Computed density, Debye temperature and bulk modulus for a set of crystals of two elements

For 15 crystals of two elements, the density, Debye temperature and bulk modulus were calculated with SevenNet-l3i5 in SevenNet 0.13.0. The values are given below.

| crystal | density (g/cm³) | elastic Debye temperature (K) | bulk modulus (GPa) |
|---|---|---|---|
| HfNb2 (cubic Laves) | 10.16 | 90.9 | 139 |
| CdTe (zinc blende) | 5.48 | 147.0 | 36 |
| GeSn (Pmma) | 5.43 | 176.8 | 53 |
| YCu (CsCl type) | 6.02 | 241.7 | 69 |
| TiPt3 (Cu3Au type) | 17.04 | 277.4 | 236 |
| WAs2 (I4/mcm) | 10.89 | 286.8 | 159 |
| PdP2 (C2/c) | 5.43 | 294.3 | 78 |
| ScPd3 (Cu3Au type) | 9.34 | 306.3 | 140 |
| MnCu3 (Cu3Au type) | 8.11 | 320.1 | 130 |
| NiMo (P4/mmm) | 9.75 | 345.9 | 281 |
| Li2S (P6_3/mmc) | 1.78 | 351.1 | 41 |
| MnS (rock salt) | 4.31 | 392.4 | 50 |
| Co5Ir (Amm2) | 11.58 | 395.7 | 197 |
| CoNi3 (Cu3Au type) | 9.00 | 509.5 | 240 |
| SiO2 (P3_221) | 2.48 | 552.3 | 31 |

NiMo has the highest bulk modulus (281 GPa) and SiO2 the lowest bulk modulus (31 GPa). Where the density is higher, the bulk modulus is mostly higher too.

An exception is HfNb2: its density is higher than that of CoNi3 (10.16 g/cm³ against 9.00 g/cm³), yet its bulk modulus is lower (139 GPa against 240 GPa). An exception is also observed between Co5Ir and NiMo. With density values of 11.58 g/cm³ and 9.75 g/cm³, the higher density belongs to Co5Ir. However, the bulk modulus of Co5Ir (197 GPa) is lower than that of NiMo (281 GPa).